### Computed maximum atomic spin moments for crystals of three elements

The table covers 7 crystals of three elements. Their maximum atomic spin moments were obtained from calculations with PBEsol in VASP 6.6.1. The column for mean atomic mass is derived from the formula alone.

| crystal | structure | mean atomic mass (u) | max. spin moment of an atom (μB) |
|---|---|---|---|
| GdCo2Ni3 | Cmmm | 75.2 | 6.694 |
| Fe3Co10Pd | P3m1 | 61.7 | 2.287 |
| FeCoNi2 | P4/mmm | 58.0 | 2.691 |
| Mn2Fe3Ni7 | Fmmm | 57.4 | 2.746 |
| PrAlO3 | R-3c | 43.2 | 1.893 |
| LiVCl4 | I4_1md | 33.3 | 1.852 |
| Li3FeN2 | Ibam | 17.4 | 0.596 |

Of all entries, the maximum atomic spin moment is largest for GdCo2Ni3, at 6.694 μB, and smallest for Li3FeN2, at 0.596 μB. A larger maximum atomic spin moment mostly goes with a higher mean atomic mass. Mn2Fe3Ni7 and Fe3Co10Pd do not follow this: Mn2Fe3Ni7 has the larger maximum atomic spin moment (2.746 μB against 2.287 μB), but its mean atomic mass is lower (57.4 u against 61.7 u). The 3 crystals that contain nickel have a mean maximum atomic spin moment of 4.044 μB. For the others, the mean is 1.657 μB.